Point defects in crystals that contain cadmium and their calculated gap between filled and empty levels, defect formation energy and maximum shift of a host atom

For 8 point defects in crystals that contain cadmium, the gap between filled and empty levels, defect formation energy and maximum shift of a host atom given here were obtained from PBE calculations carried out with the unnamed code.

| crystal | crystal structure | defect | gap between filled and empty levels (eV) | defect formation energy (eV) | max. shift of a host atom (Å) |
|---|---|---|---|---|---|
| Cd2TeSe | P3m1 | Se-on-Te antisite, cell of 36 atoms | 0.199 | -0.4 | 0.13 |
| Cd8TeSe3S4 | Pm | S-on-Se antisite (site 3 of 3), cell of 32 atoms | 0.162 | 0.0 | 0.08 |
| ZnCd3Te2Se2 | P3m1 | Cd-on-Se antisite (next to 1 Cd and 3 Zn), cell of 32 atoms | 0.171 | 2.8 | 0.34 |
| ZnCdTe2 | R3m | Cd-on-Te antisite (next to 3 Cd and 1 Zn), cell of 28 atoms | 0.000 | 2.9 | 0.29 |
| Ga3InCd2O8 | R-3m | In interstitial, cell of 29 atoms | 0.000 | 5.0 | 1.85 |
| MgZn3Cd2O6 | C2 | Cd interstitial, cell of 37 atoms | 0.062 | 2.5 | 2.00 |
| MgZnCdO3 | P3m1 | Cd vacancy, cell of 23 atoms | 0.000 | 3.4 | 0.12 |
| ZnCdO2 | P-4m2 | Cu interstitial, cell of 33 atoms | 0.000 | 1.6 | 0.95 |

A mean gap between filled and empty levels of 0.177 eV is found for the 3 crystals that contain selenium, against 0.012 eV for all other entries. There is a general tendency for the gap between filled and empty levels to be smaller in crystals whose defect formation energy is higher. The tendency does not hold for every pair. The Cd-on-Se antisite in ZnCd3Te2Se2 has the higher defect formation energy (2.8 eV against 1.6 eV for the Cu interstitial in ZnCdO2), yet its gap between filled and empty levels of 0.171 eV is larger than that of the Cu interstitial in ZnCdO2, at 0.000 eV.

All defects considered here are neutral, with energies given for atoms exchanged with the pure elements.